The values of mean nearest-neighbour distance, lattice parameter c, lattice parameter b and band gap below were calculated, not measured. They cover 7 crystals of space group Pca2_1 and were obtained with LDA in CP2K.

| crystal | mean nearest-neighbour distance (Å) | c (Å) | b (Å) | band gap (eV) |
|---|---|---|---|---|
| ZrSe2 | 2.615 | 6.3369 | 6.29 | 0.426 |
| ZrS2 | 2.494 | 6.0297 | 5.96 | 0.762 |
| ScAlN2 | 1.924 | 4.5469 | 6.99 | 1.151 |
| InAlN2 | 1.939 | 5.2541 | 6.69 | 1.706 |
| GaAlN2 | 1.886 | 5.0644 | 6.24 | 3.220 |
| ZrO2 | 2.053 | 5.0284 | 5.01 | 3.819 |
| AlBN2 | 1.651 | 4.3985 | 5.84 | 4.491 |

Where the lattice parameter c is larger, the band gap is usually smaller. GaAlN2 and ScAlN2 go against the tendency. The lattice parameter c is larger for GaAlN2, at 5.0644 Å against 4.5469 Å. Its band gap is still larger, at 3.220 eV against 1.151 eV.